## Computed minimum direct gap, density and volume per atom of crystals of three elements

We calculate the minimum direct gap, density and volume per atom of 10 crystals of three elements with PBEsol, using Quantum ESPRESSO, and collect the results in the table below. The formula fixes the mean atomic mass, so this column is not a calculated result.

```
crystal,minimum direct gap (eV),density (g/cm³),mean atomic mass (u),volume per atom (Å³)
Mg3ZnS4 (P4/mmm),1.63,3.3,33.3,16.96
KLaF4 (P-6m2),4.78,5.2,42.3,13.61
ScTaO4 (C2/m),4.17,5.9,48.3,13.50
Mg2TeS (R-3m),0.95,4.0,52.1,21.45
Zn7Se2S5 (I-4m2),1.72,4.6,55.4,20.05
La4Y2O9 (C2/m),3.91,6.5,58.5,15.05
ZnCd2S3 (I-4m2),1.20,4.7,64.4,22.80
Cd2SeS (I2_12_12_1),0.67,5.3,84.0,26.45
La2I3Br3 (P-6),2.64,5.5,112.3,33.72
ZnCd5Te6 (R3),0.71,5.8,116.1,33.19
```

In most cases a larger volume per atom comes with a higher mean atomic mass. A case that does not fit is the comparison of Mg3ZnS4 (volume per atom 16.96 Å³, mean atomic mass 33.3 u) with ScTaO4 (volume per atom 13.50 Å³, mean atomic mass 48.3 u), where the larger volume per atom is accompanied by a lower mean atomic mass.

Another exception concerns Mg2TeS and La4Y2O9. The volume per atom of Mg2TeS reaches 21.45 Å³, while that of La4Y2O9 is 15.05 Å³, but the mean atomic mass of Mg2TeS is lower at 52.1 u compared with 58.5 u for La4Y2O9. The 3 crystals that contain cadmium have a mean volume per atom of 27.48 Å³, and the others have one of 19.19 Å³. La2I3Br3 has the largest volume per atom in the table (33.72 Å³), and ScTaO4 has the smallest volume per atom (13.50 Å³).